Below are 6 crystals of space group P4mm. We calculated their band gap and effective electron mass with PBEsol, using GPAW. The mean atomic mass does not come from the calculations. You can get it from the formula alone.

| crystal | band gap (eV) | mean atomic mass (u) | electron mass (mₑ) |
|---|---|---|---|
| BaHfS3 | 0.53 | 82 | 0.213 |
| NaAsPI | 0.71 | 64 | 0.272 |
| RbInBrCl | 2.41 | 79 | 0.319 |
| HfSnPb2O6 | 2.32 | 81 | 0.338 |
| Cs2LiInCl4 | 2.87 | 66 | 0.566 |
| Sr2ZrHfO6 | 3.42 | 54 | 0.568 |

As a rule, a larger effective electron mass comes with a larger band gap. There may be exceptions. Take HfSnPb2O6 and RbInBrCl. The effective electron mass of HfSnPb2O6 is larger (0.338 mₑ vs. 0.319 mₑ), but its band gap is smaller (2.32 eV vs. 2.41 eV). This goes against the trend. Of all crystals in the table, Sr2ZrHfO6 has the largest band gap (3.42 eV). BaHfS3 has the smallest band gap (0.53 eV).